Table of band gap, density and volume per atom: crystals that contain magnesium

Below are calculated values of the band gap, density and volume per atom for 8 crystals that contain magnesium. The method throughout was PBEsol, run in VASP 6.6.1. The mean atomic mass is not a calculated result. It follows directly from the formula. Measured band gaps are usually larger than those obtained with PBEsol.

```
crystal             band gap (eV)  mean atomic mass (u)  density (g/cm³)  volume per atom (Å³)
MgHgPb2As4 (I-4)              0.0                 117.4            6.636                29.372
Mg2Pb2Te3Se (Fmm2)            0.7                 115.6            5.130                37.422
Mg4HgTe5 (I-4)                1.6                  93.6            4.622                33.620
Mg5CdSb4 (P-42m)              0.0                  72.1            4.124                29.033
MgSe2 (Pa-3)                  1.6                  60.7            4.568                22.084
MgNbPBr (Pmm2)                0.0                  57.0            3.936                24.056
YMgGaO4 (I4mm)                3.2                  35.3            5.168                11.335
LiMgAgC2O6 (R3)               2.4                  23.6            3.814                10.256
```

- On the whole, crystals with a higher mean atomic mass also have a larger volume per atom. The tendency is not without exceptions.
- MgHgPb2As4 goes against this: its mean atomic mass is higher than that of Mg2Pb2Te3Se (117.4 u against 115.6 u), yet its volume per atom is smaller (29.372 Å³ against 37.422 Å³).
- The volume per atom is largest for Mg2Pb2Te3Se (37.422 Å³) and smallest for LiMgAgC2O6 (10.256 Å³).